### Crystals of space group F-43m that contain iron: density of states near the Fermi level, maximum atomic spin moment and degree of spin polarisation near the Fermi level

The density of states near the Fermi level, maximum atomic spin moment and degree of spin polarisation near the Fermi level given here for 10 crystals of space group F-43m that contain iron are calculated values, obtained with PBE in FLEUR. Prior to these calculations, the structures were relaxed with PBEsol.

| crystal | DOS within 0.2 eV of the Fermi level (states/eV per atom) | max. spin moment of an atom (μB) | degree of spin polarisation (%) |
|---|---|---|---|
| MnFeCoGe | 0.60 | 2.623 | 90.70 |
| MnGaFeCo | 0.97 | 2.430 | 89.46 |
| NbFeCoSi | 0.31 | 1.122 | 87.28 |
| DyLuFe4 | 1.91 | 5.101 | 55.44 |
| Mn2FePt | 1.12 | 2.921 | 32.19 |
| FePd2Pt | 0.77 | 3.240 | 18.12 |
| CaTaFe4 | 0.73 | 1.772 | 17.47 |
| CaZrFe4 | 0.76 | 1.700 | 15.90 |
| YZrFe4 | 0.73 | 1.833 | 14.66 |
| YHfFe4 | 0.69 | 1.837 | 13.63 |

The density of states near the Fermi level ranges from 0.31 states/eV per atom for NbFeCoSi to 1.91 states/eV per atom for DyLuFe4. A general tendency is observed for the maximum atomic spin moment and the density of states near the Fermi level to rise together. One departure is seen for MnFeCoGe, whose maximum atomic spin moment of 2.623 μB is larger than the 1.700 μB of CaZrFe4, while its density of states near the Fermi level of 0.60 states/eV per atom is lower than the 0.76 states/eV per atom of CaZrFe4.